Below are calculated values of the band gaps for 7 crystals of space group P-4m2. The method is SCAN, and the program is VASP. These calculations start from structures relaxed with r2SCAN. The mean atomic mass depends only on the formula, not on the calculations.

```
crystal      band gap (eV)  mean atomic mass (u)
GaIn7Sb8             0.000                 115.5
Ca3Hf3Pb2C2          0.000                 109.4
Ca3Hf3Cd2C2          0.000                  90.5
ZrTiSe4              0.255                  75.8
HfGeO4               1.653                  52.5
ZrGeO4               1.550                  38.0
TiGeO4               2.619                  30.7
```

Along TiGeO4 2.619 eV, ZrGeO4 1.550 eV, HfGeO4 1.653 eV, one element is replaced by the next one down its group. The band gap follows no steady direction. The table shows an inverse link. A higher mean atomic mass mostly comes with a smaller band gap.

HfGeO4 and ZrGeO4 go against this tendency. The mean atomic mass of HfGeO4 is higher, 52.5 u against 38.0 u. Yet its band gap is larger, 1.653 eV against 1.550 eV. Among the crystals, 3 contain germanium. Their mean band gap is 1.941 eV, against 0.064 eV for the rest.